## Crystals that contain tellurium: calculated effective hole mass and effective electron mass

The effective hole mass and effective electron mass shown in the table for 11 crystals that contain tellurium are not measured but computed, using GLLB-SC as implemented in GPAW. Before these calculations, the crystal structures had been relaxed with a different method, namely r2SCAN. The mean atomic mass given in the table is not a result of the calculations but follows directly from the chemical formula.

```
crystal               hole mass (mₑ)  mean atomic mass (u)  electron mass (mₑ)
CdPbTe2 (I4/mcm)                1.08                   144                0.24
ZnCdHgTe3 (Imm2)                0.11                   127                0.04
MgCdHgTe3 (P3m1)                0.19                   120                0.07
CdTe (zinc blende)              0.19                   120                0.08
ZnCd3Te4 (Pm)                   0.26                   114                0.09
Zn3HgTe2Se2 (Cm)                0.20                   101                0.07
NaInTe2 (I4/mcm)                0.55                    98                0.26
MgCd3Te2Se2 (P3m1)              0.33                    97                0.13
Mg2Zn2Cd4Te5Se3 (Pm)            0.31                    94                0.12
SrCa2Te3 (P-3m1)                0.41                    92                0.37
Cs2TeCl6 (Fm-3m)                2.64                    67                0.80
```

A general trend links the two properties, in that a larger effective hole mass usually comes with a larger effective electron mass. Compare CdPbTe2 with SrCa2Te3: CdPbTe2 has the larger effective hole mass, 1.08 mₑ against 0.41 mₑ, while its effective electron mass of 0.24 mₑ is smaller than the 0.37 mₑ of SrCa2Te3. The two ends of the table in effective electron mass are Cs2TeCl6, with 0.80 mₑ, and ZnCdHgTe3, with 0.04 mₑ, the former having the largest effective electron mass and the latter the smallest effective electron mass.